A table of densities of states near the Fermi level for crystals of two elements

The table below collects the densities of states near the Fermi level for 13 crystals of two elements, computed with LDA in PySCF 2.15.1. For the structures, we used ones already relaxed with r2SCAN+D3(BJ), a separate method from the one used here. Keep in mind that the mean atomic mass is not an output of the calculations, because the formula fixes it.

| crystal | mean atomic mass (u) | DOS within 0.2 eV of the Fermi level (states/eV per atom) |
|---|---|---|
| NbSe2 (P6_3/mmc) | 84 | 0.92 |
| HgCl (CsCl type) | 118 | 0.81 |
| AsS (wurtzite) | 53 | 0.76 |
| CuSe (P4/nmm) | 71 | 0.67 |
| HgCl (rock salt) | 118 | 0.58 |
| TaS2 (CdI2 type) | 82 | 0.47 |
| AsS (NiAs type) | 53 | 0.45 |
| SiTe2 (CdI2 type) | 94 | 0.42 |
| CuTe (Pmmn) | 96 | 0.35 |
| HfTe2 (CdI2 type) | 145 | 0.27 |
| ZrSe2 (P6_3/mmc) | 83 | 0.23 |
| HfTe2 (R-3m) | 145 | 0.21 |
| SnP (R3m) | 75 | 0.07 |

Of all the crystals here, NbSe2 gives the highest density of states near the Fermi level, 0.92 states/eV per atom, and SnP the lowest density of states near the Fermi level, 0.07 states/eV per atom. Here the density of states near the Fermi level doesn't say much about the mean atomic mass, and the two don't line up in any clear way.